Sheets that contain germanium: mean nearest-neighbour distance, layer spacing and energy above the bulk

Here are 13 sheets that contain germanium with their mean nearest-neighbour distance, layer spacing and energy above the bulk. These values come from MACE-MPA-0+D3(BJ) calculations run in MACE.

```
crystal,form,mean nearest-neighbour distance (Å),layer spacing (Å),energy above the bulk (J/m²)
GeSnBi4Se8,2 layers,2.834,13.0752,0.363
SiGeP2,2 layers,2.297,6.4347,0.540
Cr2SiGeTe6,3 layers,2.556,6.7185,0.469
Ge3Sb2O9,2 layers,1.792,4.8502,0.746
LaYGeI2,2 layers,3.067,10.4681,0.313
InGeTe3,2 layers,2.640,6.9201,0.438
GaGeTe,2 layers,2.514,11.6970,0.252
GeSnSb4Te8,2 layers,2.973,13.7180,0.490
Y2GeI2,3 layers,2.982,10.2406,0.330
Zn2GeP2Cl2,2 layers,2.312,5.3898,0.371
GeSnSe4,2 layers,2.605,5.8706,0.404
GePbAs2,2 layers,2.593,6.5719,0.655
Ge2AsP,2 layers,2.401,6.4522,0.545
```

In this set, LaYGeI2 has the largest mean nearest-neighbour distance, 3.067 Å, and Ge3Sb2O9 the smallest, 1.792 Å. On the whole, mean nearest-neighbour distance and layer spacing rise together here. Where the mean nearest-neighbour distance is larger, the layer spacing is usually larger as well. Compare InGeTe3 with GaGeTe. Although InGeTe3 has the larger mean nearest-neighbour distance, 2.640 Å against 2.514 Å, its layer spacing of 6.9201 Å is smaller than that of GaGeTe, 11.6970 Å. Cr2SiGeTe6 and GaGeTe have nearly the same mean nearest-neighbour distance (2.556 Å and 2.514 Å), but their layer spacing differs clearly: 6.7185 Å against 11.6970 Å.